**Crystals of space group I-4m2 that contain oxygen: effective electron mass, effective hole mass, electronic permittivity and mean nearest-neighbour distance**

This table gathers 7 crystals of space group I-4m2 that contain oxygen and gives the effective electron mass, effective hole mass, electronic permittivity and mean nearest-neighbour distance of each, as PBEsol predicts them in the unnamed plane-wave code.

| crystal | electron mass (mₑ) | hole mass (mₑ) | electronic relative permittivity | mean nearest-neighbour distance (Å) |
|---|---|---|---|---|
| SrCu4PbO4 | 0.74 | 0.802 | 8.133 | 1.95 |
| LuScTa2O8 | 1.17 | 1.482 | 4.317 | 1.89 |
| LuScNb2O8 | 1.03 | 1.388 | 4.499 | 1.89 |
| Th2SiGeO8 | 0.67 | 1.377 | 3.906 | 1.81 |
| LuScV2O8 | 1.07 | 5.252 | 4.800 | 1.78 |
| SiGeSn2O8 | 0.22 | 2.751 | 4.289 | 1.76 |
| Ti2SiGeO8 | 3.79 | 2.015 | 5.949 | 1.73 |

The largest effective hole mass belongs to LuScV2O8 (5.252 mₑ) and the smallest to SrCu4PbO4 (0.802 mₑ). Sort the crystals by effective hole mass, and their mean nearest-neighbour distances mostly run the other way. Compare LuScV2O8 with Ti2SiGeO8. The effective hole mass is larger for LuScV2O8, 5.252 mₑ against 2.015 mₑ, and still the mean nearest-neighbour distance of LuScV2O8 is larger: 1.78 Å against 1.73 Å.